### Calculated birefringence, volume per atom and electronic permittivity of crystals of space group P31m

Below are 9 crystals of space group P31m with their birefringence, volume per atom and electronic permittivity, all calculated with PBEsol using VASP 6.6.1.

| crystal | birefringence, extraordinary less ordinary index | volume per atom (Å³) | electronic relative permittivity |
|---|---|---|---|
| Be5CdTe6 | 0.02 | 23.783 | 7.8 |
| Sc2AlB3N6 | −0.12 | 9.382 | 6.7 |
| Mg2Zn3CdS6 | 0.01 | 21.189 | 5.4 |
| Mg6TeSe5 | 0.03 | 27.226 | 4.9 |
| Mg5CdS6 | 0.02 | 22.877 | 4.4 |
| Li5AgI6 | 0.01 | 32.038 | 3.6 |
| Cs3As5O9 | −0.15 | 22.175 | 3.2 |
| Rb3As5O9 | −0.20 | 20.667 | 3.1 |
| K3As5O9 | −0.22 | 19.974 | 3.1 |

Where the electronic permittivity is higher, the birefringence tends to be higher as well. Sc2AlB3N6 and Mg5CdS6 go against it. Although the electronic permittivity of Sc2AlB3N6 (6.7) is higher than that of Mg5CdS6 (4.4), its birefringence (-0.12) is lower than the 0.02 of Mg5CdS6. The 3 crystals that contain arsenic have a mean electronic permittivity of 3.1, the others one of 5.5.